For 14 films that contain tellurium, the table reports the ionisation energy and band gap. All entries come from HSE06 calculations that we run in VASP. The geometries stem from an earlier relaxation at the PBEsol level.

```
crystal,crystal structure,film,ionisation energy (eV),band gap (eV)
YAgTe2(100),P-42_1m,10.4 Å,5.6,1.219
BeTe(110),zinc blende,9.9 Å,5.7,2.236
ZnCd2Te3(11-20),P3m1,6.7 Å,5.7,2.330
Ru2Te3S(010),–,"13 Å, S at the surface",5.3,0.664
Cd2TeS(11-20),P3m1,8.7 Å,6.1,2.428
Ga2Cu2Te3Se(110),–,"8 Å, Se at the surface",5.5,1.734
Ge2TeS(010),Cm,10.0 Å,4.9,0.892
ZnCdTe2(110),I-42d,11.1 Å,5.7,2.362
ZnCdTeSe(11-20),R3m,6.4 Å,5.9,2.469
TeO2(001),P4_32_12,7.4 Å,7.0,4.628
Sb4Te3Se3(010),C2/m,4.2 Å,5.6,2.088
PbTe(110),rock salt,9.2 Å,5.0,1.349
MgTe(11-20),wurtzite,20.5 Å,6.4,3.375
HgZnTe2(11-20),P3m1,8.9 Å,5.7,2.043
```

The band gap and the ionisation energy follow a common trend: where the band gap is larger, the ionisation energy is usually higher too. One exception is Ga2Cu2Te3Se(110): its band gap is larger than that of YAgTe2(100) (1.734 eV against 1.219 eV), yet its ionisation energy is lower (5.5 eV against 5.6 eV).